### Computed lattice parameter c, Poisson's ratio, shear modulus and Debye temperature of selected crystals of the NiAs type

This section collects lattice parameter c, Poisson's ratio, shear modulus and Debye temperature for 7 crystals of the NiAs type. All values are my own PET-OMAD-S results from UPET.

| crystal | c (Å) | Poisson's ratio | shear modulus (GPa) | elastic Debye temperature (K) |
|---|---|---|---|---|
| IrPb | 5.607 | 0.3669 | 40.1 | 193.5 |
| ScTe | 6.947 | 0.3195 | 26.0 | 242.3 |
| ScSe | 6.586 | 0.2875 | 40.8 | 344.1 |
| TiAs | 6.242 | 0.2970 | 55.0 | 391.7 |
| AlRh | 7.656 | 0.3341 | 63.6 | 397.6 |
| ScS | 6.341 | 0.2620 | 55.0 | 493.9 |
| SiC | 4.730 | 0.2252 | 175.1 | 1076.5 |

Where the shear modulus is higher, the Debye temperature tends to be higher too. IrPb and ScTe go against this: IrPb has the higher shear modulus of the two (40.1 GPa against 26.0 GPa), yet its Debye temperature is lower (193.5 K against 242.3 K).